## Calculated formation energy, Young's modulus and transverse speed of sound of crystals of space group R3m

The table lists the formation energy, Young's modulus and transverse speed of sound of 11 crystals of space group R3m. All values were calculated with PBEsol in VASP.

```
crystal      formation energy (eV/atom)  Young's modulus (GPa)  transverse speed of sound (km/s)
AlGa2In2Sb5                      -0.076                  62.31                              2.13
MgZn3Se2S2                       -0.875                  67.84                              2.45
AlGa4AsP4                        -0.414                 123.82                              3.50
GeSn3Se4                         -0.378                  62.90                              2.03
Cs2CdSeSO6                       -1.480                  47.60                              1.93
MgCdS2                           -1.014                  48.17                              2.24
AlGa3SbAs3                       -0.258                  96.25                              2.77
AgBiPI                           -0.089                  34.51                              1.27
SrSbH                            -0.557                  39.03                              1.82
AgAuI2                           -0.191                  19.49                              0.99
Al2SbP                           -0.258                  89.48                              3.18
```

No clear trend links the transverse speeds of sound to the formation energies in these data. Of the crystals listed, 3 contain sulfur. Their mean formation energy is -1.123 eV/atom, while the remaining crystals average -0.278 eV/atom.